We calculate minimum direct gaps for 15 crystals that contain niobium with PBE0@PBE, running GPAW, and list the results below. The structures come from an earlier relaxation with r2SCAN, a different method from the one used here. Mean atomic mass needs no calculation. The formula fixes it. Some of these crystals exist only on paper, and calculations like these do not show which of them can be made.

| crystal | structure | minimum direct gap (eV) | mean atomic mass (u) |
|---|---|---|---|
| Nb2O5 | Pbam | 5.189 | 37.97 |
| NaNbO3 | R3c | 5.477 | 32.78 |
| KNbSe3 | R3m | 2.339 | 73.78 |
| TaNbO5 | P2/m | 4.528 | 50.55 |
| TaNbAl2O8 | P2 | 6.269 | 37.98 |
| KNbO3 | R3m | 5.671 | 36.00 |
| Ba3Nb2SnO9 | P6_3/mmc | 3.793 | 57.37 |
| Nb2SnO6 | P-3m1 | 3.246 | 44.50 |
| KNaNb2O6 | R3 | 4.924 | 34.39 |
| LiNbO3 | R-3c | 5.242 | 29.57 |
| Nb2O5 | Pmmn | 5.605 | 37.97 |
| Ba3CaNb2O9 | P6_3/mmc | 5.787 | 52.12 |
| TaNbO5 | Cm | 5.539 | 50.55 |
| TaNbO5 | Pmc2_1 | 5.337 | 50.55 |
| Ba3SrNb2O9 | P6_3/mmc | 6.042 | 55.29 |

Among these crystals, TaNbAl2O8 shows the largest minimum direct gap (6.269 eV), while KNbSe3 shows the smallest (2.339 eV). The minimum direct gap does not follow the mean atomic mass in any clear way here.